## The formation energy, lattice parameter a and density of crystals of the NiAs type

The table below lists the formation energy, lattice parameter a and density of 8 crystals of the NiAs type, calculated with PET-MAD-S 1.6 in UPET. Unlike the other columns, the mean atomic mass is not calculated but simply read off from the formula.

| crystal | formation energy (eV/atom) | a (Å) | mean atomic mass (u) | density (g/cm³) |
|---|---|---|---|---|
| AlSb | 0.021 | 4.1089 | 74.4 | 5.281 |
| PtPb | −0.300 | 4.3380 | 201.1 | 14.844 |
| PtSi | −0.640 | 3.7064 | 111.6 | 11.702 |
| GaSe | −0.302 | 3.7783 | 74.3 | 5.974 |
| ZnPt | −0.396 | 3.7116 | 130.2 | 13.113 |
| TaP | −0.959 | 3.2914 | 106.0 | 11.274 |
| AgSn | 0.108 | 4.3853 | 113.3 | 8.114 |
| CdSe | −0.640 | 3.9880 | 95.7 | 6.855 |

In the table, AgSn has the largest lattice parameter a and TaP the smallest, with values of 4.3853 Å and 3.2914 Å respectively. We can see a general tendency here: where the lattice parameter a is larger, the formation energy is mostly higher as well. The tendency does not hold for CdSe and ZnPt. With a larger lattice parameter a (3.9880 Å against 3.7116 Å), CdSe still has a lower formation energy (−0.640 eV/atom against −0.396 eV/atom).